## Defect formation energy, maximum shift of a host atom and outward shift of the neighbours for point defects in crystals that contain gallium

The defect formation energy, maximum shift of a host atom and outward shift of the neighbours of 16 point defects in crystals that contain gallium were calculated with MACE-MPA-0 in MACE and are listed below.

```
crystal,crystal structure,defect,defect formation energy (eV),max. shift of a host atom (Å),mean outward shift of neighbours (Å)
Ga3AlAs4,P3m1,"Al-on-As antisite (site 4 of 4), cell of 32 atoms",1.7,0.04,0.0
Ga4Sb2AsP,P3m1,"Ga-on-P antisite, cell of 32 atoms",1.0,0.06,0.0
AlGa2As3,Imm2,"As-on-Ga antisite, cell of 30 atoms",1.6,0.06,0.1
Al3GaO6,R3,"Al-on-Ga antisite, cell of 40 atoms",-2.9,0.07,-0.1
AlGaB4N6,P3m1,"Al-on-Ga antisite, cell of 48 atoms",-1.9,0.07,0.0
AlGa4AsP4,Cm,"As-on-P antisite (site 1 of 4), cell of 30 atoms",0.2,0.07,0.1
Mg2VGaP4,I-4,"Ga-on-V antisite, cell of 32 atoms",-0.1,0.10,0.1
Al3Ga3Bi2As4,Cm,"Ga-on-As antisite (site 2 of 2), cell of 48 atoms",1.2,0.11,0.0
AlGaInAs3,Imm2,"In-on-Ga antisite, cell of 30 atoms",0.3,0.15,0.1
AlGa7As8,Cm,"Ga vacancy (site 1 of 5), cell of 31 atoms",2.5,0.26,-0.3
Ga6AsP5,P3m1,"Ga vacancy (site 6 of 6), cell of 35 atoms",2.4,0.37,-0.3
Ga6SbAs5,Cm,"Ga vacancy (site 6 of 6), cell of 23 atoms",1.9,0.45,-0.3
GaIn3As2P2,Pm,"As vacancy (next to 1 Ga and 3 In), cell of 31 atoms",1.6,0.67,-0.3
Ga3As2P,P3m1,"P vacancy, cell of 23 atoms",2.6,0.81,-0.3
Zn3Ga2Se6,R3,"Zn vacancy, cell of 43 atoms",2.5,0.93,-0.4
AlGaSbP,R3m,"P vacancy, cell of 27 atoms",2.2,1.72,-0.4
```

The outward shift of the neighbours tends to be smaller where the defect formation energy is higher. Counterexample: the As-on-Ga antisite in AlGa2As3 and the Al-on-Ga antisite in Al3GaO6. Defect formation energy: 1.6 eV and -2.9 eV. Outward shift of the neighbours: 0.1 Å and -0.1 Å. So the As-on-Ga antisite in AlGa2As3 has the higher defect formation energy and yet the larger outward shift of the neighbours. For the 11 crystals that contain arsenic, the defect formation energy averages 1.5 eV. For the remaining crystals it averages 0.0 eV. Defect formation energy: maximum 2.6 eV (the P vacancy in Ga3As2P), minimum -2.9 eV (the Al-on-Ga antisite in Al3GaO6). The energies below are for neutral defects, with the pure elements as the source and sink of exchanged atoms.